Calculated values (optB88-vdW, CP2K) of the minimum direct gaps are tabulated for 9 crystals that contain barium. The crystal structures had been relaxed beforehand with r2SCAN. Mean atomic masses are taken from the formulas, not from the calculations.

```
crystal,structure,mean atomic mass (u),minimum direct gap (eV)
Ba3P2O8,R-3m,46,5.4
BaTeF6,Fdd2,47,5.3
Ba3As2O8,R-3m,53,4.7
Ba3Ta2O8,R-3m,69,4.6
BaTiSi3O9,P-6c2,30,3.2
Ba2TiSnO6,P4/mmm,54,2.9
BaCu2O2,I4_1/amd,59,1.3
Ba2YInSe5,Cmc2_1,97,1.2
Ba2CdN2,I4/mmm,83,0.5
```

Of all entries, the minimum direct gap is largest for Ba3P2O8, at 5.4 eV, and smallest for Ba2CdN2, at 0.5 eV. A higher mean atomic mass tends to go with a smaller minimum direct gap, though not in every case. Against the tendency, the minimum direct gap of BaTeF6 is larger than that of BaTiSi3O9 (5.3 eV against 3.2 eV), although BaTeF6 has the higher mean atomic mass (47 u against 30 u).